## The Fermi velocity, density and phonon-limited resistivity at 300 K of crystals that contain rhodium

The table below lists the Fermi velocity, density and phonon-limited resistivity at 300 K of 14 crystals that contain rhodium. All values were calculated with r2SCAN in the unnamed code.

\begin{tabular}{lrrrr}
\hline
crystal & structure & mean Fermi velocity (×10⁵ m/s) & density (g/cm³) & resistivity from phonons at 300 K (μΩ cm) \\
\hline
RhW & P4/mmm & 7.917 & 16.272 & 7.2 \\
TiRh3 & Cu3Au type & 4.423 & 10.619 & 12.4 \\
RhRu3 & P-6m2 & 5.677 & 12.444 & 8.8 \\
Rh2P & antifluorite & 9.125 & 9.418 & 3.9 \\
RhRu2 & CdI2 type & 5.606 & 12.410 & 9.2 \\
Cu2Rh & Immm & 3.186 & 10.286 & 9.7 \\
HfRh3 & Cu3Au type & 4.703 & 13.479 & 11.4 \\
CuRh2 & I4/mmm & 3.311 & 11.359 & 14.4 \\
AlCuRh2 & P4/mmm & 2.877 & 9.519 & 13.9 \\
RhIr & R-3m & 6.306 & 17.562 & 5.7 \\
Rh2Ru & Immm & 5.182 & 12.465 & 8.0 \\
RhRu & P4/nmm & 5.701 & 12.437 & 8.9 \\
In2Rh & antifluorite & 8.926 & 8.747 & 7.9 \\
RhIrWMo & Pmmm & 7.385 & 16.253 & 7.5 \\
\hline
\end{tabular}

The highest Fermi velocity in the table belongs to Rh2P (9.125 ×10⁵ m/s), and the lowest to AlCuRh2 (2.877 ×10⁵ m/s). Across most of the table, the crystals with a higher phonon-limited resistivity at 300 K are the ones with a lower Fermi velocity. RhIr and In2Rh are one counterexample. The phonon-limited resistivity at 300 K of In2Rh (7.9 μΩ cm) is higher than that of RhIr (5.7 μΩ cm), but the Fermi velocity of In2Rh (8.926 ×10⁵ m/s) is higher than that of RhIr (6.306 ×10⁵ m/s). If only the 3 crystals that contain copper are considered, the mean Fermi velocity is 3.125 ×10⁵ m/s. The remaining crystals give a mean of 6.450 ×10⁵ m/s.